# Formation energy and lattice parameter c for a set of crystals of space group R-3c that contain oxygen

The table lists the formation energy and lattice parameter c of 11 crystals of space group R-3c that contain oxygen, calculated with LDA in GPAW.

| crystal | formation energy (eV/atom) | c (Å) |
|---|---|---|
| LuBO3 | -3.37 | 15.84 |
| In2O3 | -1.88 | 14.35 |
| Ga2O3 | -2.19 | 13.42 |
| YScO3 | -3.86 | 13.28 |
| Fe2O3 | -1.58 | 13.12 |
| Al2O3 | -3.40 | 12.93 |
| AlBiO3 | -2.42 | 12.82 |
| LaCoO3 | -2.59 | 12.72 |
| YAlO3 | -3.72 | 12.47 |
| YCoO3 | -2.64 | 11.98 |
| NaPO3 | -2.00 | 11.70 |

The lattice parameter c ranges from 11.70 Å for NaPO3 to 15.84 Å for LuBO3. For these crystals, the formation energy gives no clear indication of the lattice parameter c. Series with one element going down a group: Al2O3 12.93 Å, Ga2O3 13.42 Å, In2O3 14.35 Å. The lattice parameter c rises throughout.